# Calculated band gaps of crystals of space group R-3m that contain antimony

The following table gives calculated values of band gaps for 8 crystals of space group R-3m that contain antimony. The calculations were carried out in CP2K at the LDA level. All calculations start from crystal structures that had been relaxed beforehand with PBEsol. The mean atomic mass listed for each crystal follows from its formula alone and does not come from the calculations.

```
crystal     band gap (eV)  mean atomic mass (u)
LaSb5O12              3.0                  52.2
K3Cu3Sb2              1.2                  68.9
NaSbTe2               0.6                 100.0
NaSbO2                0.2                  44.2
Mg4AlSb               0.0                  41.0
AgSbTe2               0.0                 121.2
GeSb2Te4              0.0                 118.1
Ni3Ag2SbO8            0.0                  45.8
```

Comparing the band gap with the mean atomic mass, we find no consistent pattern in these data.